Density of states near the Fermi level and lattice parameter c across crystals of space group P4_2/mmc that contain molybdenum

This screening covered 6 crystals of space group P4_2/mmc that contain molybdenum. Their density of states near the Fermi level and lattice parameter c were computed with PBEsol in the unnamed code and are collected in the table. The mean atomic mass is not a calculated result. It follows directly from the chemical formula.

| crystal | DOS within 0.2 eV of the Fermi level (states/eV per atom) | c (Å) | mean atomic mass (u) |
|---|---|---|---|
| MoH | 0.5 | 4.2961 | 48 |
| AlWMo2 | 0.4 | 4.9737 | 101 |
| TiPtMo2 | 1.3 | 4.9419 | 109 |
| NbPtMo2 | 1.2 | 5.0307 | 120 |
| TaPtMo2 | 1.1 | 5.0793 | 142 |
| W3Mo | 0.4 | 4.9950 | 162 |

At the two ends of the lattice parameter c range stand TaPtMo2, at the top with 5.0793 Å, and MoH, at the bottom with 4.2961 Å. Crystals with a higher mean atomic mass tend to have a larger lattice parameter c as well, though not without exceptions. TiPtMo2 goes against the trend when set beside AlWMo2. Its mean atomic mass is higher, 109 u against 101 u, while its lattice parameter c is smaller, 4.9419 Å against 4.9737 Å. For the other crystals the mean lattice parameter c is 4.7549 Å, whereas the 3 crystals that contain platinum average 5.0173 Å.